**Table of elastic constant C13, minimum optical phonon frequency and elastic constant C11 for crystals that contain indium**

This table covers 9 crystals that contain indium. For each of them it gives the elastic constant C13, minimum optical phonon frequency and elastic constant C11. The values come from PBEsol calculations run in VASP.

| crystal | structure | C13 (GPa) | min. optical phonon at Γ (cm⁻¹) | C11 (GPa) |
|---|---|---|---|---|
| Sc4InN5 | I4/mmm | 117 | 88.5 | 416 |
| Y2InN3 | I4/mmm | 103 | 103.2 | 319 |
| Al2GaInP4 | P-42m | 61 | 75.8 | 121 |
| LiInO2 | P4_12_12 | 54 | 44.8 | 82 |
| LiIn3O2 | R-3m | 47 | -70.7 | 60 |
| Ga3In2As4P | R3m | 34 | 36.7 | 116 |
| InBiTe2 | R-3m | 29 | 56.2 | 71 |
| Al3Ga2InSb6 | P3m1 | 25 | 25.1 | 89 |
| GaIn5Sb6 | P3m1 | 23 | 21.3 | 72 |

Crystals with a higher elastic constant C11 mostly have a higher minimum optical phonon frequency as well. An exception appears with Al3Ga2InSb6 and InBiTe2. With 89 GPa, Al3Ga2InSb6 has the higher elastic constant C11, while InBiTe2 has 71 GPa. The minimum optical phonon frequency of Al3Ga2InSb6, 25.1 cm⁻¹, is lower than the 56.2 cm⁻¹ of InBiTe2. The minimum optical phonon frequency ranges from -70.7 cm⁻¹ for LiIn3O2 to 103.2 cm⁻¹ for Y2InN3. Negative entries in the phonon table stand for imaginary frequencies. An imaginary frequency means that the structure is not stable in this form. Calculations of this kind leave open whether each crystal can be made. Some of the crystals exist only on paper.